Fermi velocity and density of states near the Fermi level across crystals of space group P3m1 that contain nitrogen

The table lists the Fermi velocity and density of states near the Fermi level of 6 crystals of space group P3m1 that contain nitrogen, calculated with PBE in FLEUR MaX-R8.1. The crystal structures come from an earlier relaxation with r2SCAN. The formula alone sets the mean atomic mass, so this column is not a calculated result.

| crystal | mean Fermi velocity (×10⁵ m/s) | DOS within 0.2 eV of the Fermi level (states/eV per atom) | mean atomic mass (u) |
|---|---|---|---|
| TaWN2 | 2.733 | 0.753 | 98 |
| AlMoN2 | 2.315 | 0.751 | 38 |
| AlWN2 | 2.409 | 0.670 | 60 |
| WMoN2 | 3.623 | 0.659 | 77 |
| NbAlN2 | 3.009 | 0.453 | 37 |
| AlWCN | 3.976 | 0.239 | 59 |

A higher Fermi velocity usually goes with a lower density of states near the Fermi level in this set. TaWN2 and AlMoN2 go the other way. TaWN2 has the higher Fermi velocity, 2.733 ×10⁵ m/s against 2.315 ×10⁵ m/s, and still its density of states near the Fermi level is higher, 0.753 states/eV per atom against 0.751 states/eV per atom. AlWCN has the highest Fermi velocity in the table, at 3.976 ×10⁵ m/s, and AlMoN2 the lowest, at 2.315 ×10⁵ m/s.